Using VASP with r2SCAN+rVV10, we calculated the substitution energy and density of states near the Fermi level for 8 point defects in crystals that contain tellurium. The table shows what came out.

```
crystal     crystal structure                      defect  substitution energy (eV)  DOS within 0.4 eV of the Fermi level (states/eV per atom)
In2Te3                   R-3m   P-doped, cell of 35 atoms                       1.0                                                       0.14
Ge2Sb2Te5               P-3m1  Au-doped, cell of 36 atoms                       0.2                                                       0.20
AlAgSb2Te5               P3m1  Zn-doped, cell of 36 atoms                       0.1                                                       0.21
Hf2Te3Se                 P3m1  As-doped, cell of 24 atoms                       0.8                                                       0.25
InGe2SbTe5               P3m1   I-doped, cell of 36 atoms                      -0.1                                                       0.28
SiTe2               CdI2 type  Pt-doped, cell of 27 atoms                      -1.9                                                       0.30
NiTeSe                   P3m1  Co-doped, cell of 27 atoms                       0.1                                                       0.43
TiMoTe2S2               P-6m2  Sc-doped, cell of 24 atoms                      -1.7                                                       0.62
```

Of the crystals in the table, Sc-doped TiMoTe2S2 has the highest density of states near the Fermi level, at 0.62 states/eV per atom, and P-doped In2Te3 has the lowest density of states near the Fermi level, at 0.14 states/eV per atom. Crystals with a higher substitution energy mostly have a lower density of states near the Fermi level. Co-doped NiTeSe and I-doped InGe2SbTe5 go against this. Although Co-doped NiTeSe has the higher substitution energy of the two, 0.1 eV against -0.1 eV, its density of states near the Fermi level is higher, 0.43 states/eV per atom against 0.28 states/eV per atom. Each defect is neutral, and its energy is computed for atoms exchanged with the pure elements.